## Crystals of three elements: density and volume per atom

Let's look at 14 crystals of three elements. We use SevenNet with SevenNet-l3i5 to calculate their density and volume per atom, and the table sums them up. We work out the mean atomic mass from the formula, so it isn't a result of the calculations.

| crystal | density (g/cm³) | volume per atom (Å³) | mean atomic mass (u) |
|---|---|---|---|
| Al5GaAs6 (P3m1) | 3.83 | 23.6 | 54.51 |
| Sc2AlN3 (Immm) | 4.13 | 10.6 | 26.49 |
| MnAlO3 (P-1) | 4.41 | 9.8 | 25.98 |
| ZnBeO2 (I-42d) | 4.75 | 9.3 | 26.60 |
| La2SO2 (P-3m1) | 5.69 | 20.0 | 68.38 |
| Zn5HgTe6 (P3m1) | 5.83 | 30.7 | 107.76 |
| LuVO4 (I4_1/a) | 6.93 | 11.6 | 48.32 |
| TiMnGa2 (Cmmm) | 6.98 | 14.4 | 60.56 |
| CrMoN2 (P4/mmm) | 7.66 | 9.5 | 43.99 |
| InCu5Sn2 (Pmm2) | 8.39 | 16.6 | 83.75 |
| NiPdGe (P4/nmm) | 9.47 | 13.9 | 79.25 |
| Zr2CuOs (P4/mmm) | 10.18 | 17.8 | 109.06 |
| TaCo4Mo (F-43m) | 11.45 | 12.4 | 85.44 |
| Hf2In3Au3 (Amm2) | 13.28 | 20.2 | 161.54 |

The table shows a clear tendency. Crystals whose volume per atom is larger mostly have a mean atomic mass that is higher too. Not every pair follows it. Al5GaAs6 has a volume per atom of 23.6 Å³ and TaCo4Mo one of 12.4 Å³, but the mean atomic mass of Al5GaAs6 is 54.51 u, which is lower than the 85.44 u of TaCo4Mo.

With 20.0 Å³ for La2SO2 and 20.2 Å³ for Hf2In3Au3, the volume per atom barely differs, yet we get 68.38 u and 161.54 u for the mean atomic mass. Zn5HgTe6 has the largest volume per atom in the table, 30.7 Å³, and ZnBeO2 has the smallest, 9.3 Å³.